Table of electron affinity and effective hole mass for sheets that contain indium

Each row gives electron affinity and effective hole mass for one of 8 sheets that contain indium. The numbers were calculated with rev-vdW-DF2, using VASP 6.6.1.

```json
[
  {"crystal": "InSe", "form": "single layer", "electron affinity (eV)": 4.7, "hole mass (mₑ)": 3.78},
  {"crystal": "InS", "form": "single layer", "electron affinity (eV)": 4.8, "hole mass (mₑ)": 3.78},
  {"crystal": "AlIn2Se3", "form": "single layer", "electron affinity (eV)": 4.3, "hole mass (mₑ)": 2.91},
  {"crystal": "In2SbCl", "form": "single layer", "electron affinity (eV)": 3.9, "hole mass (mₑ)": 2.20},
  {"crystal": "GaInS3", "form": "2 layers", "electron affinity (eV)": 5.1, "hole mass (mₑ)": 1.57},
  {"crystal": "Al2InTlBr8", "form": "single layer", "electron affinity (eV)": 3.9, "hole mass (mₑ)": 0.66},
  {"crystal": "InBr", "form": "single layer", "electron affinity (eV)": 2.7, "hole mass (mₑ)": 0.62},
  {"crystal": "InSiTe3", "form": "3 layers", "electron affinity (eV)": 4.9, "hole mass (mₑ)": 0.29}
]
```

Of all entries, GaInS3 has the largest electron affinity, 5.1 eV. InBr has the smallest one, 2.7 eV. Knowing the electron affinity tells little about the effective hole mass here.